**Calculation results for crystals that contain gallium, mean nearest-neighbour distance and formation energy**

This table holds calculated mean nearest-neighbour distance and formation energy for 18 crystals that contain gallium. The method was MACE-MPA-0+D3(BJ), run in MACE. The mean atomic mass is not a calculated result. It follows from the formula.

| crystal | structure | mean atomic mass (u) | mean nearest-neighbour distance (Å) | formation energy (eV/atom) |
|---|---|---|---|---|
| KGaSiO4 | P6_3 | 28.70 | 1.8502 | −2.55 |
| Zn2Al3GaO8 | Cm | 29.24 | 1.9062 | −2.50 |
| Ga2O3 | R-3 | 37.49 | 1.9222 | −2.01 |
| MgGa2O4 | R3m | 32.54 | 1.9416 | −2.36 |
| LuYGa2O6 | I-42m | 49.93 | 2.0169 | −2.84 |
| ScZnGaO4 | Imma | 34.87 | 2.0206 | −2.52 |
| SrYGaO4 | I4mm | 44.32 | 2.0711 | −2.93 |
| Ga4As2PN | I-4 | 59.21 | 2.1592 | −0.29 |
| ZnGa2S4 | I-4 | 47.58 | 2.3040 | −0.84 |
| Al2GaAsP2 | P3m1 | 43.43 | 2.3674 | −0.47 |
| Ga3AsP2 | Imm2 | 57.67 | 2.3724 | −0.39 |
| AlGa2As2P | Imm2 | 57.87 | 2.4095 | −0.39 |
| Al5Ga2As7 | C2 | 57.06 | 2.4529 | −0.40 |
| LiGa2AgSe4 | I-4 | 71.27 | 2.4606 | −0.68 |
| GaTe | P6_3mc | 98.66 | 2.5471 | −0.33 |
| GaIn3As4 | P-43m | 89.23 | 2.5534 | −0.20 |
| Ga3In3Sb4AsP | Cm | 95.55 | 2.5719 | −0.11 |
| Ga3In9TeSe9S2 | P31m | 89.38 | 2.6026 | −0.51 |

In most pairs of crystals, the one with the higher mean atomic mass also has the higher formation energy. LuYGa2O6 and Ga2O3 break the tendency. With 49.93 u, the mean atomic mass of LuYGa2O6 is higher than the 37.49 u of Ga2O3. Its formation energy, −2.84 eV/atom, is lower than the −2.01 eV/atom of Ga2O3. Averaged over the 7 crystals that contain oxygen, the formation energy is −2.53 eV/atom. Averaged over the others, it is −0.42 eV/atom. For Ga3In3Sb4AsP, the formation energy is −0.11 eV/atom. No other crystal here reaches that. At the other end stands SrYGaO4, with −2.93 eV/atom. Not every crystal here is known to be makeable. Some exist only on paper. Calculations like these cannot settle that.